**Crystals of space group C222 that contain phosphorus: lattice parameter a and density**

I ran GFN1-xTB calculations in tblite 0.8.0 on 9 crystals of space group C222 that contain phosphorus, and the table below collects their lattice parameter a and density. I took the mean atomic mass from the formula, not from the calculations.

```
crystal,mean atomic mass (u),a (Å),density (g/cm³)
Al4Ga2As4PN,49,5.50,4.05
Al3AsP2,36,5.56,2.81
Al3As2P,44,5.56,3.37
AlGa2P3,43,5.62,3.25
Ga3AsP2,58,5.68,4.18
AlGaInP3,51,5.70,3.64
AlGaIn4As2P4,69,5.87,4.60
In3AsP2,80,6.00,4.93
In6SbAsP4,84,6.06,5.00
```

Crystals with a larger lattice parameter a mostly have a higher mean atomic mass as well, though not in every case. AlGa2P3 and Al4Ga2As4PN do not fit the tendency. With 5.62 Å against 5.50 Å, AlGa2P3 has the larger lattice parameter a, while its mean atomic mass of 43 u is lower than the 49 u of Al4Ga2As4PN. The lattice parameter a is largest for In6SbAsP4 and smallest for Al4Ga2As4PN, at 6.06 Å and 5.50 Å respectively. A calculation like this cannot tell me whether all of these crystals can be made. Some of them are known only on paper.